Each row of the table belongs to one of 6 sheets that contain sulfur and shows its electron affinity and ionisation energy, as the unnamed code calculates them with r2SCAN. A relaxation with PBE+D3(BJ) precedes these calculations and supplies the structures.

```
crystal                 form  electron affinity (eV)  ionisation energy (eV)
MnS2      parallel, S over S                    5.54                   5.761
GeSeS               5 layers                    5.86                   5.918
NiPS3               2 layers                    4.89                   5.625
WMoS4               2 layers                    4.18                   5.539
MgTiP2S6        single layer                    4.25                   4.682
SnS2                3 layers                    5.34                   6.975
```

In most cases, a crystal with a larger electron affinity also shows a higher ionisation energy. The tendency does not hold for MnS2 and SnS2. Although MnS2 has a larger electron affinity (5.54 eV against 5.34 eV), its ionisation energy is lower than that of SnS2 (5.761 eV against 6.975 eV). The lowest ionisation energy belongs to MgTiP2S6 (4.682 eV), the highest ionisation energy to SnS2 (6.975 eV).